Below are 15 crystals of space group P4/nmm. Their band gaps come from HSE06@PBE calculations carried out in GPAW 26.7.0. All structures were taken after a relaxation with PBE. The mean atomic mass was obtained from the chemical formula rather than from the calculations.

```
crystal,mean atomic mass (u),band gap (eV)
CaHCl,25.51,5.2
PBrF4,31.14,3.8
NaAgPdH4,34.47,1.5
PIF4,38.98,3.3
NaMgAs,40.74,1.6
SrHCl,41.36,5.1
KMgAs,46.11,1.8
Cd3SiO5,49.48,2.3
SnClF,57.72,3.4
BaHCl,57.93,4.6
YInN2,57.94,1.7
SrIF,77.84,5.3
BiClO,86.81,3.6
SrAgSeBr,88.59,1.5
PbBrCl,107.52,3.7
```

The band gap and the mean atomic mass vary here without a clear connection. Replacing one element by the next one down its group lowers the band gap each time: CaHCl 5.2 eV, SrHCl 5.1 eV, BaHCl 4.6 eV.